# Worked example: the defect formation energy, maximum shift of a host atom and outward shift of the neighbours of phosphorus vacancies

For 9 phosphorus vacancies, the defect formation energy, maximum shift of a host atom and outward shift of the neighbours were computed with SevenNet-0. The program used was SevenNet 0.13.0. The table summarises the results.

| crystal | crystal structure | defect | defect formation energy (eV) | max. shift of a host atom (Å) | mean outward shift of neighbours (Å) |
|---|---|---|---|---|---|
| Si2P2S | Cmc2_1 | P vacancy, cell of 29 atoms | 1.54 | 0.4 | −0.3 |
| Y2PCl3 | P4/mmm | P vacancy, cell of 23 atoms | 2.17 | 0.2 | 0.2 |
| LaZnPO | Pmmn | P vacancy, +0.5% biaxial strain in the (100) plane, cell of 31 atoms | 2.00 | 0.3 | −0.3 |
| Nb2AsP | Cm | P vacancy (site 2 of 2), cell of 23 atoms | 3.09 | 0.0 | 0.0 |
| TaNbP2 | Imm2 | P vacancy (next to 2 Nb and 4 Ta), cell of 35 atoms | 2.95 | 0.1 | 0.0 |
| AlIn2P3 | P3m1 | P vacancy (next to 3 Al and 1 In), cell of 23 atoms | 2.88 | 1.2 | −0.2 |
| B4P3N | Pmm2 | P vacancy (site 2 of 2), cell of 31 atoms | 2.93 | 0.4 | 0.3 |
| Al2In4Sb3P3 | P3m1 | P vacancy (site 2 of 3), cell of 35 atoms | 1.99 | 0.7 | −0.4 |
| CaFe2AsP | I4mm | P vacancy, cell of 24 atoms | 3.40 | 0.1 | 0.0 |

Of the crystals in the table, the P vacancy in CaFe2AsP has the highest defect formation energy, 3.40 eV, and the P vacancy in Si2P2S has the lowest, 1.54 eV. When we compare maximum shift of a host atom and defect formation energy, we find that they tend to move in opposite directions: a larger maximum shift of a host atom mostly goes with a lower defect formation energy. The trend does not hold for the P vacancy in AlIn2P3 and the P vacancy in Si2P2S. Although the maximum shift of a host atom of the P vacancy in AlIn2P3 is larger (1.2 Å compared with 0.4 Å), its defect formation energy of 2.88 eV is higher than the 1.54 eV of the P vacancy in Si2P2S.

All defects in this section are neutral. Their energies are given for atoms exchanged with the pure elements.